The table lists ionisation energy, minimum direct gap, surface energy and electron affinity for 12 films with (100) faces. All values were calculated with PBEsol in VASP 6.6.1.

\begin{tabular}{lrrrrrr}
\hline
crystal & crystal structure & film & ionisation energy (eV) & minimum direct gap (eV) & surface energy (J/m²) & electron affinity (eV) \\
\hline
Sc3Ga2N5(100) & C2/m & 18.0 Å & 4.373 & 0.95 & 2.71 & 3.48 \\
Zn3Te2Se(100) & Imm2 & 8.4 Å & 5.349 & 1.85 & 0.34 & 3.50 \\
GaAlN2(100) & P-4m2 & 7.9 Å & 5.584 & 2.16 & 2.19 & 3.79 \\
In3Sb2As(100) & I-4m2 & 9.0 Å & 4.612 & 0.60 & 0.45 & 4.01 \\
Cd5Te4Se(100) & I-4m2 & 9.1 Å & 5.322 & 1.31 & 0.27 & 4.01 \\
ZnCd2Hg2S5(100) & Imm2 & 4.1 Å & 5.661 & 1.64 & 0.29 & 4.02 \\
Ga3SbAs2(100) & Imm2 & 8.3 Å & 4.815 & 0.97 & 0.61 & 4.02 \\
Hg3SeS2(100) & I-4m2 & 6.3 Å & 5.399 & 0.74 & 0.26 & 4.66 \\
Si3GeC2(100) & Imm2 & 6.4 Å & 5.149 & 0.56 & 1.62 & 4.81 \\
MgCdF4(100) & Cmmm & 13.9 Å & 8.277 & 3.07 & 0.62 & 5.20 \\
AlGaS3(100) & C2/m & 15.1 Å & 6.308 & 1.00 & 0.15 & 5.36 \\
PbO2(100) & rutile & 10.0 Å & 7.712 & 0.45 & 0.83 & 7.26 \\
\hline
\end{tabular}

The surface energy spans from 0.15 J/m² for AlGaS3(100) to 2.71 J/m² for Sc3Ga2N5(100). In this set, the electron affinity does not follow the surface energy in any clear way.